### Results for point defects in crystals that contain oxygen, change in volume per atom, maximum gap near the Fermi level and maximum atomic spin moment

With r2SCAN in the unnamed plane-wave code, the change in volume per atom, maximum gap near the Fermi level and maximum atomic spin moment were calculated for 17 point defects in crystals that contain oxygen. The results are listed in the table.

| crystal | crystal structure | defect | change in volume (%) | max. gap near the Fermi level (eV) | max. spin moment of an atom (μB) |
|---|---|---|---|---|---|
| BeO | wurtzite | 6.25% P | 6.98 | 4.33 | 0.310 |
| MgO2 | Pa-3 | 6.25% B | 3.63 | 2.47 | 0.124 |
| Al5HO8 | P6_3mc | Ge-doped, cell of 28 atoms | 3.48 | 2.75 | 0.176 |
| ScTaO4 | P2/c | Ca-doped, cell of 24 atoms | 3.25 | 4.48 | 0.176 |
| Mg2SiO4 | P-3m1 | In-doped, cell of 42 atoms | 2.56 | 4.83 | 0.208 |
| Ga2O3 | R-3c | 16.7% N | 2.24 | 1.25 | 0.621 |
| GeO2 | P4_12_12 | In-doped, cell of 24 atoms | 1.87 | 2.45 | 0.441 |
| Ta2O5 | Pmmn | 2.5% As | 1.85 | 1.14 | 0.455 |
| LaYO3 | R32 | Sr-doped, cell of 30 atoms | 1.69 | 4.40 | 0.139 |
| SiO2 | P6_322 | As-doped, cell of 36 atoms | 1.67 | 2.82 | 0.309 |
| LiNbO3 | R3c | Pd-doped, cell of 70 atoms | 1.36 | 1.05 | 0.772 |
| LiO | P6_3/mmc | Zn-doped, cell of 72 atoms | 1.05 | 1.72 | 0.081 |
| Na2NiO2 | Immm | Cu-doped, cell of 35 atoms | 0.89 | 1.03 | 0.616 |
| Y2O3 | C2/m | Sn-doped, cell of 30 atoms | 0.50 | 1.84 | 0.170 |
| SrRuP2O8 | C2/m | 3.12% N | 0.20 | 0.50 | 1.242 |
| WO3 | P6/mmm | 11.1% Cu | 0.18 | 0.39 | 1.133 |
| TiO2 | P4_2/mnm | Rh-doped, cell of 48 atoms | 0.14 | 1.09 | 0.538 |

A tendency is seen between change in volume per atom and maximum gap near the Fermi level. Where the change in volume per atom is larger, the maximum gap near the Fermi level is mostly larger too. One exception is MgO2 with 6.25% B compared with Sr-doped LaYO3: MgO2 with 6.25% B has the larger change in volume per atom of the two (3.63 % against 1.69 %), yet its maximum gap near the Fermi level is smaller (2.47 eV against 4.40 eV). Of all entries, the maximum gap near the Fermi level of In-doped Mg2SiO4 is largest (4.83 eV). That of WO3 with 11.1% Cu is smallest (0.39 eV).